Computed formation energy and lattice parameter a of crystals of space group Imm2 that contain nitrogen

The values of formation energy and lattice parameter a shown here for 11 crystals of space group Imm2 that contain nitrogen come from PBE+D3(BJ) calculations carried out in the unnamed plane-wave code.

| crystal | formation energy (eV/atom) | a (Å) |
|---|---|---|
| Al2B2P3N | −0.25 | 3.2185 |
| Al4B4P5N3 | −0.28 | 3.0681 |
| Al2B2PN3 | −0.65 | 2.8230 |
| AlBN2 | −0.94 | 2.6738 |
| AlB3P2N2 | −0.21 | 2.9837 |
| AlIn3N4 | 0.09 | 3.3362 |
| InB3N4 | −0.07 | 2.6872 |
| AlB3N4 | −0.83 | 2.6388 |
| InB3P2N2 | 0.10 | 3.0617 |
| GaB3P2N2 | −0.04 | 3.0008 |
| ScB3N4 | −0.45 | 2.6594 |

On the whole, crystals with a higher formation energy also have a larger lattice parameter a, though the trend is not strict. This does not hold for InB3N4 and Al4B4P5N3. The formation energy of InB3N4 is higher (−0.07 eV/atom against −0.28 eV/atom), but its lattice parameter a of 2.6872 Å is smaller than the 3.0681 Å of Al4B4P5N3. AlIn3N4 has the largest lattice parameter a in the table, at 3.3362 Å, while AlB3N4 has the smallest lattice parameter a, at 2.6388 Å. The mean lattice parameter a is 3.0260 Å for the 6 crystals that contain phosphorus and 2.7991 Å for all the others. The series AlB3P2N2 2.9837 Å, GaB3P2N2 3.0008 Å, InB3P2N2 3.0617 Å changes a single element down a group, and the lattice parameter a rises with each step.

Some of these crystals exist only on paper, and calculations like these do not show which of them can be made.